Below are 7 crystals that contain oxygen. For each one, the table shows the band gap and formation energy that come out of our WC calculations in SIESTA.

| crystal | structure | band gap (eV) | formation energy (eV/atom) |
|---|---|---|---|
| BiAsO4 | I4_1/a | 2.522 | −1.215 |
| KLiO | half-Heusler | 2.440 | −1.208 |
| Li7AgO4 | P2/m | 2.048 | −1.427 |
| NaCuO | P4/mmm | 0.295 | −0.926 |
| TiNb3O8 | C222 | 0.000 | −2.843 |
| Sr2TaFeO6 | P4/mmm | 0.000 | −2.900 |
| Nb3VO8 | C222 | 0.000 | −2.694 |

The table shows a clear tendency. Crystals whose band gap is larger mostly have a formation energy that is higher too. Take BiAsO4 and NaCuO. The band gap of BiAsO4 is larger, 2.522 eV against 0.295 eV, but its formation energy, −1.215 eV/atom, is lower than that of NaCuO, −0.926 eV/atom.